### Films with (110) faces: surface energy and work function

We calculated the surface energy and work function of 12 films with (110) faces with LDA, using SIESTA. The results are summarized in the table.

| crystal | crystal structure | film | surface energy (J/m²) | work function (eV) |
|---|---|---|---|---|
| Ti2Ag(110) | I4/mmm | 8.1 Å | 2.308 | 3.6 |
| In(110) | bcc | 15.7 Å | 0.521 | 4.0 |
| TaC(110) | zinc blende | 10.1 Å | 2.733 | 4.0 |
| GeSnSb2(110) | I-42d | 8.6 Å | 0.488 | 4.5 |
| ZnCdPt2(110) | P4/mmm | 8.2 Å | 2.084 | 4.6 |
| FeNi(110) | P4/mmm | 3.5 Å | 3.336 | 4.6 |
| AlNi(110) | CsCl type | 6.0 Å | 2.056 | 4.8 |
| AlCo(110) | CsCl type | 11.9 Å | 2.675 | 4.9 |
| CdS(110) | rock salt | 9.5 Å | 0.958 | 4.9 |
| AlPt(110) | CsCl type | 4.3 Å | 1.590 | 5.0 |
| Pd(110) | fcc | 6.9 Å | 2.298 | 5.1 |
| AuPd(110) | P4/mmm | 8.0 Å | 1.983 | 5.7 |

The surface energy is highest for FeNi(110) and lowest for GeSnSb2(110), with values of 3.336 J/m² and 0.488 J/m². No clear trend links the surface energy to the work function in the data shown. Compare Ti2Ag(110) (surface energy 2.308 J/m², work function 3.6 eV) with Pd(110) (surface energy 2.298 J/m², work function 5.1 eV): the first property is nearly equal, the second is not.